### Computed maximum atomic spin moment and density of states near the Fermi level for point defects in crystals that contain oxygen

Calculations with PBE+U in GPAW gave the maximum atomic spin moment and density of states near the Fermi level listed here for 7 point defects in crystals that contain oxygen. Structural relaxation had been done separately, with PBEsol.

| crystal | crystal structure | defect | max. spin moment of an atom (μB) | DOS within 0.4 eV of the Fermi level (states/eV per atom) |
|---|---|---|---|---|
| LaFeO3 | R-3c | 25% Cd | 4.12 | 0.10 |
| CrO2 | rutile | 25% Fe | 3.74 | 0.25 |
| MnAg2SiO4 | P-3m1 | 25% Pb, +3% biaxial strain in the (0001) plane | 3.48 | 0.21 |
| Li2HfVO4 | P4/mmm | 25% Ag | 2.40 | 0.11 |
| TiVO4 | Cmmm | 25% Cl | 1.80 | 0.04 |
| NiAuO2 | P-4m2 | 25% Cl | 1.37 | 0.37 |
| VO2 | P4_2/mnm | 25% Bi | 1.04 | 0.16 |

We saw no clear link between the maximum atomic spin moment and the density of states near the Fermi level of these crystals. Across the table, the 3 crystals that contain vanadium had a mean maximum atomic spin moment of 1.75 μB, and the others one of 3.18 μB. For maximum atomic spin moment, the extremes were LaFeO3 with 25% Cd at 4.12 μB and VO2 with 25% Bi at 1.04 μB.